# Ionisation energy and band gap in a set of films with (100) faces

We list 8 films with (100) faces in the table below. Each row shows the ionisation energy and band gap of one crystal. These values were computed with HSE06@PBE in GPAW. Before these calculations, the structures were relaxed with another method. That method was PBEsol.

| crystal | crystal structure | film | ionisation energy (eV) | band gap (eV) |
|---|---|---|---|---|
| SiO2(100) | rutile | 18.9 Å | 9.9 | 6.67 |
| Al3GaO6(100) | – | 12 Å, Ga at the surface | 8.5 | 5.53 |
| HfO2(100) | P4_2/nmc | 8.9 Å | 6.2 | 4.88 |
| Ag3PS4(100) | Pmn2_1 | 7.5 Å | 6.5 | 3.26 |
| MgCdSe2(100) | Pmn2_1 | 8.5 Å | 6.6 | 2.87 |
| MgZnHgTe3(100) | Imm2 | 8.9 Å | 5.7 | 2.08 |
| Cd3Te2Se(100) | I-4m2 | 9.0 Å | 5.8 | 2.01 |
| Al2Ga2SbP2Cl3(100) | – | 10 Å, Sb at the surface | 5.4 | 1.96 |

The highest ionisation energy belongs to SiO2(100). The lowest ionisation energy belongs to Al2Ga2SbP2Cl3(100). In most cases, the crystal with the higher ionisation energy also has the larger band gap. Compare MgCdSe2(100) with HfO2(100). The ionisation energy is higher for MgCdSe2(100) (6.6 eV against 6.2 eV). The band gap is smaller for MgCdSe2(100) (2.87 eV against 4.88 eV). This runs against the tendency. Of the crystals in the table, 3 contain oxygen. For these, the ionisation energy averages 8.2 eV. For the rest, it averages 6.0 eV.